The table below lists the distance to the site's neighbours and change in volume per atom of 6 antimony-doped crystals, all calculated with rSCAN in VASP 6.6.1.

```
crystal    crystal structure                                                                defect  mean distance to neighbours (Å)  change in volume (%)
TaTeF2                P4/mmm                                            Sb-doped, cell of 32 atoms                           2.6725                  −0.2
Ni3Pb2S2                R-3m  Sb-doped, −1.5% biaxial strain in the (0001) plane, cell of 28 atoms                           2.6214                  −1.0
LaSn3             Cu3Au type                                            Sb-doped, cell of 32 atoms                           3.4039                   0.1
Si2Ge5Sn                P3m1                                            Sb-doped, cell of 32 atoms                           2.6385                   0.3
Mg2ZnCdS4              I-42m   Sb-doped, +1.2% biaxial strain in the (001) plane, cell of 32 atoms                           2.7482                   3.3
Li5GaTeN2             P4/mmm                                            Sb-doped, cell of 36 atoms                           2.9010                  −1.1
```

If we sort the crystals by change in volume per atom, the distance to the site's neighbours goes up and down without a clear pattern. The largest change in volume per atom in the table is that of Sb-doped Mg2ZnCdS4, at 3.3 %. At the other end stands Sb-doped Li5GaTeN2, with −1.1 %.